# Point defects in crystals that contain scandium: outward shift of the neighbours and maximum shift of a host atom

6 point defects in crystals that contain scandium with their outward shift of the neighbours and maximum shift of a host atom, calculated with MACE-MPA-0 in MACE 0.3.16.

| crystal | crystal structure | defect | mean outward shift of neighbours (Å) | max. shift of a host atom (Å) |
|---|---|---|---|---|
| Sc5Al2N7 | C2/m | Al-on-Sc antisite (site 3 of 3), cell of 42 atoms | −0.077 | 0.11 |
| ScInPt | P-62m | In-on-Sc antisite, cell of 27 atoms | 0.024 | 0.07 |
| ScZnInO4 | Imma | Zn-on-Sc antisite, cell of 28 atoms | 0.035 | 0.06 |
| YSc3AlInAs6 | Pmm2 | As vacancy (site 5 of 6), cell of 23 atoms | 0.137 | 0.23 |
| Sc2FeBiO6 | R3 | Bi-on-Sc antisite (site 1 of 2), cell of 40 atoms | 0.170 | 0.24 |
| MgSc2O4 | spinel | Sc vacancy, cell of 27 atoms | 0.271 | 0.35 |

Maximum shift of a host atom and outward shift of the neighbours tend to rise together in this table. The Al-on-Sc antisite in Sc5Al2N7 and the Zn-on-Sc antisite in ScZnInO4 go against this. The Al-on-Sc antisite in Sc5Al2N7 has the larger maximum shift of a host atom (0.11 Å against 0.06 Å) but a smaller outward shift of the neighbours (−0.077 Å against 0.035 Å). Averaged over the 3 crystals that contain indium, maximum shift of a host atom is 0.12 Å. The remaining crystals average 0.23 Å.